## Calculated change in volume per atom, density of states near the Fermi level and substitution energy of gallium-doped crystals

We ran PBEsol calculations in VASP 6.6.1 for 7 gallium-doped crystals. The table shows the resulting change in volume per atom, density of states near the Fermi level and substitution energy.

| crystal | crystal structure | defect | change in volume (%) | DOS within 0.4 eV of the Fermi level (states/eV per atom) | substitution energy (eV) |
|---|---|---|---|---|---|
| Si3Pb | P-4m2 | Ga-doped, cell of 32 atoms | −1.9 | 0.204 | −0.805 |
| IrO2 | P4_2/mnm | Ga-doped, cell of 24 atoms | −0.6 | 0.450 | −2.615 |
| TiAl6W | C2/m | Ga-doped, cell of 24 atoms | −0.1 | 0.297 | 0.014 |
| Al3Cu | P-3m1 | Ga-doped, cell of 36 atoms | 0.0 | 0.316 | 0.078 |
| Al5CoW2 | P4/mmm | Ga-doped, cell of 32 atoms | 0.1 | 0.488 | 0.213 |
| AuSb2 | Pa-3 | Ga-doped, cell of 24 atoms | 0.4 | 0.374 | 0.432 |
| Co3NiSi8 | Pm-3m | Ga-doped, cell of 24 atoms | 1.0 | 0.326 | 0.717 |

The highest substitution energy is found for Ga-doped Co3NiSi8 (0.717 eV), the lowest substitution energy for Ga-doped IrO2 (−2.615 eV). A larger change in volume per atom tends to go with a higher substitution energy. Not all crystals follow this. Ga-doped IrO2 has a larger change in volume per atom than Ga-doped Si3Pb, −0.6 % against −1.9 %. Its substitution energy, −2.615 eV, is still lower than the −0.805 eV of Ga-doped Si3Pb. We treat the defects as neutral. Atoms are exchanged with the pure elements.